This table holds calculated volume per atom and density for 12 crystals of three elements. The calculations used PBEsol and were run in Quantum ESPRESSO 7.5. Mean atomic masses are taken from the formulas and are not calculated results.

```
crystal      structure  volume per atom (Å³)  density (g/cm³)  mean atomic mass (u)
TiNiSi2         P4/mmm                  12.4             5.43                    41
TaSbO5              P1                  13.8             6.58                    55
Li6GaCu          P-6m2                  15.4             2.36                    22
VZn2Au          P4/mmm                  14.3            11.00                    95
Zr2GaSb           Amm2                  20.4             7.61                    93
Ga3PN2              R3                  14.0             5.31                    45
TiWSi             P3m1                  15.6             9.22                    87
YTeF            P4/nmm                  19.9             6.56                    79
Hg5Te4Se         I-4m2                  33.6             7.88                   159
TiWO5             I4mm                  17.4             4.25                    45
Ba2PtF6         I4/mmm                  15.9             6.78                    65
ZrInAu    half-Heusler                  22.1            10.11                   134
```

In this set, VZn2Au has the highest density and Li6GaCu the lowest density, with values of 11.00 g/cm³ and 2.36 g/cm³. Crystals with a higher mean atomic mass mostly have a higher density as well. The tendency does not hold for Hg5Te4Se and VZn2Au. With 159 u against 95 u, Hg5Te4Se has the higher mean atomic mass, but its density, 7.88 g/cm³, is lower than that of VZn2Au, 11.00 g/cm³. I find Hg5Te4Se to be less dense than VZn2Au although its atoms are heavier on average. The larger volume per atom accounts for this: 33.6 Å³ for Hg5Te4Se and 14.3 Å³ for VZn2Au. I split the table into the 3 crystals that contain gallium and the others. The mean density is 5.09 g/cm³ in the first group and 7.53 g/cm³ in the second.